### Computed values of formation energy and lattice parameter a for crystals with the rock-salt structure

The table lists the formation energy and lattice parameter a of 10 crystals with the rock-salt structure, as calculated with PET-MAD-S 1.6 in UPET 0.3.1.

```
crystal,formation energy (eV/atom),a (Å)
GeC,1.260,4.335
BAs,0.927,4.575
SnP,0.005,5.550
LaS,-2.451,5.894
GeTe,-0.017,5.973
HgTe,-0.063,6.103
SnTe,-0.284,6.387
BaS,-2.482,6.420
PbTe,-0.528,6.551
TlBr,-1.082,6.677
```

The largest lattice parameter a in the table belongs to TlBr, at 6.677 Å, and the smallest to GeC, at 4.335 Å. As a general tendency, the lattice parameter a is smaller where the formation energy is higher.

One exception concerns SnTe and LaS. The formation energy is higher for SnTe (-0.284 eV/atom) than for LaS (-2.451 eV/atom), while the lattice parameter a of SnTe, at 6.387 Å, is larger than that of LaS, at 5.894 Å. The series GeTe 5.973 Å, SnTe 6.387 Å, PbTe 6.551 Å exchanges one element for the next heavier member of its group. At each step, the lattice parameter a becomes larger.